**Effective hole mass and band gap of sheets that contain selenium**

Below are effective hole mass and band gap of 16 sheets that contain selenium, calculated with r2SCAN using VASP 6.6.1. The calculations start from structures already relaxed with r2SCAN+D3(BJ).

\begin{tabular}{lrrr}
\hline
crystal & form & hole mass (mₑ) & band gap (eV) \\
\hline
GaSe & 2 layers & 2.2 & 1.7 \\
GaInTeSe & 3 layers & 2.0 & 1.0 \\
MoTeSe & 2 layers & 1.6 & 0.7 \\
BiSbTe2Se & 3 layers & 1.2 & 0.6 \\
MoSe2 & 3 layers & 1.0 & 1.2 \\
Mo2TeSe2S & single layer & 0.6 & 1.5 \\
InSe & single layer & 0.6 & 2.1 \\
WMoTeSe3 & single layer & 0.5 & 1.4 \\
Sn2SeS3 & single layer & 0.5 & 1.4 \\
W2Se3S & single layer & 0.4 & 1.7 \\
Sn3Se4S2 & single layer & 0.4 & 1.2 \\
Bi2Te2Se & single layer & 0.3 & 1.2 \\
Hf3SeS5 & 3 layers & 0.3 & 1.4 \\
ZrSeS & 5 layers & 0.2 & 0.8 \\
ZrHf2Se2S4 & 2 layers & 0.2 & 1.2 \\
ZrHfSe2S2 & 2 layers & 0.2 & 1.0 \\
\hline
\end{tabular}

The effective hole mass and the band gap of these crystals vary independently, as far as the table shows. The 8 crystals that contain sulfur have a mean effective hole mass of 0.3 mₑ, the others one of 1.2 mₑ.